For 8 crystals of space group I-4m2 that contain arsenic, the formation energy and mean nearest-neighbour distance listed here were calculated with PBEsol, using VASP.

\begin{tabular}{lrr}
\hline
crystal & formation energy (eV/atom) & mean nearest-neighbour distance (Å) \\
\hline
AlSb2As3 & 0.131 & 2.60 \\
In3Sb2As & -0.096 & 2.74 \\
In7SbAs6 & -0.167 & 2.66 \\
Ga3In2As5 & -0.246 & 2.50 \\
BaFeCoAs2 & -0.639 & 2.50 \\
Al3In2As5 & -0.326 & 2.50 \\
GaInAsP & -0.240 & 2.46 \\
AlIn6As7 & -0.221 & 2.60 \\
\hline
\end{tabular}

A higher formation energy is, for the most part, accompanied by a larger mean nearest-neighbour distance. For GaInAsP, the formation energy of -0.240 eV/atom exceeds the -0.639 eV/atom of BaFeCoAs2, yet its mean nearest-neighbour distance is smaller, 2.46 Å against 2.50 Å, contrary to the trend. With 2.74 Å, In3Sb2As has the largest mean nearest-neighbour distance in the table, and GaInAsP has the smallest, at 2.46 Å.